Values of defect formation energy and maximum shift of a host atom across selenium interstitials

Calculations with PET-OMat-S+D3(BJ) in UPET 0.3.1 give the defect formation energy and maximum shift of a host atom of 18 selenium interstitials, collected in the table.

\begin{tabular}{lrrrr}
\hline
crystal & crystal structure & defect & defect formation energy (eV) & max. shift of a host atom (Å) \\
\hline
Ga3InSe4 & P3m1 & Se interstitial, cell of 33 atoms & 0.494 & 1.2 \\
SeS2 & C2 & Se interstitial, cell of 25 atoms & 0.837 & 1.6 \\
Sn2Se3S & Pm & Se interstitial, cell of 25 atoms & 1.244 & 0.6 \\
Cd3TeSeS & P3m1 & Se interstitial, cell of 25 atoms & 1.268 & 1.2 \\
BiSb3Te3Se3 & R3m & Se interstitial, cell of 31 atoms & 1.306 & 0.9 \\
Sb4Te5Se & Cm & Se interstitial, cell of 31 atoms & 1.386 & 1.0 \\
In2SeS & R3m & Se interstitial, cell of 29 atoms & 1.414 & 1.3 \\
GaIn3TeSe3 & P3m1 & Se interstitial, cell of 33 atoms & 1.454 & 0.9 \\
Se & P3\_221 & Se interstitial, cell of 28 atoms & 1.561 & 1.2 \\
Sn2SeS3 & C2/m & Se interstitial, cell of 25 atoms & 1.639 & 2.0 \\
Ga8Se7S & P3m1 & Se interstitial, cell of 49 atoms & 1.644 & 1.8 \\
Hf2SeS3 & P3m1 & Se interstitial, cell of 25 atoms & 1.899 & 1.2 \\
Mo2SeS3 & P-3m1 & Se interstitial, cell of 37 atoms & 2.073 & 1.6 \\
WMo3Se8 & P-6m2 & Se interstitial, cell of 37 atoms & 2.307 & 1.5 \\
W3MoTe4Se4 & Cm & Se interstitial, cell of 25 atoms & 2.868 & 0.4 \\
WSeS & C2/m & Se interstitial, cell of 25 atoms & 2.966 & 3.1 \\
W5Se4S6 & Cm & Se interstitial, cell of 31 atoms & 3.660 & 0.4 \\
BeSe & zinc blende & Se interstitial, cell of 55 atoms & 6.150 & 1.1 \\
\hline
\end{tabular}

Across these crystals, the defect formation energy does not follow the maximum shift of a host atom in any evident way.

The defects considered carry no charge. Their energies are given for atoms exchanged with the pure elements.